The net spin moment per atom and degree of spin polarisation near the Fermi level of 10 crystals of three elements were calculated with r2SCAN, using the unnamed code, and are given in the table. Geometries come from an earlier relaxation with PBE.

| crystal | net moment per atom (μB) | degree of spin polarisation (%) |
|---|---|---|
| FeReAs (P-62m) | 0.285 | 17 |
| TiFeB2 (Pmn2_1) | 0.471 | 21 |
| MnAl2Cu (P4/mmm) | 0.694 | 15 |
| FeNi6Os (C2/m) | 0.930 | 30 |
| Zr3Mn3Bi2 (R32) | 0.955 | 3 |
| Mn2SiGe (P2_1) | 1.032 | 47 |
| Co3Ni2Pt3 (R3m) | 1.051 | 63 |
| Fe2Ni5Cu (Pmmm) | 1.220 | 50 |
| CrCoAs (P-62m) | 1.305 | 23 |
| Fe5Ni4Pt (Pmmm) | 1.784 | 54 |

Net spin moment per atom spans from 0.285 μB for FeReAs to 1.784 μB for Fe5Ni4Pt. A larger net spin moment per atom generally goes with a higher degree of spin polarisation near the Fermi level here, though not in every case. Zr3Mn3Bi2 and TiFeB2 go against this: Zr3Mn3Bi2 has the larger net spin moment per atom (0.955 μB against 0.471 μB) but the lower degree of spin polarisation near the Fermi level (3 % against 21 %). Crystals that contain nickel (4 of them) average 1.246 μB in net spin moment per atom. The others average 0.790 μB.